# Minimum direct gaps of crystals that contain gallium

Using PySCF with PBE0, we computed the minimum direct gaps of 7 crystals that contain gallium. The table summarizes the results. Geometries were relaxed with r2SCAN before the runs reported here. The mean atomic mass is not a calculated result but follows from the formula.

\begin{tabular}{lrrr}
\hline
crystal & structure & minimum direct gap (eV) & mean atomic mass (u) \\
\hline
AlGaInN3 & P3m1 & 2.63 & 42 \\
Al2GaAs3 & P3m1 & 2.60 & 58 \\
Ga3InN4 & P3m1 & 2.52 & 48 \\
GaInN2 & Pmc2\_1 & 2.14 & 53 \\
GaB2As3 & P3m1 & 2.00 & 53 \\
Al2GaSb3 & I-4m2 & 1.90 & 81 \\
GaAgSe2 & I-42d & 1.71 & 84 \\
\hline
\end{tabular}

The largest minimum direct gap in the table belongs to AlGaInN3 (2.63 eV), the smallest to GaAgSe2 (1.71 eV). On the whole, entries whose mean atomic mass is higher show a smaller minimum direct gap. Al2GaAs3 runs against this trend: its mean atomic mass is higher than that of GaInN2 (58 u against 53 u), yet its minimum direct gap, at 2.60 eV, is larger than the 2.14 eV of GaInN2. The 3 crystals that contain indium have a mean minimum direct gap of 2.43 eV, the others 2.05 eV.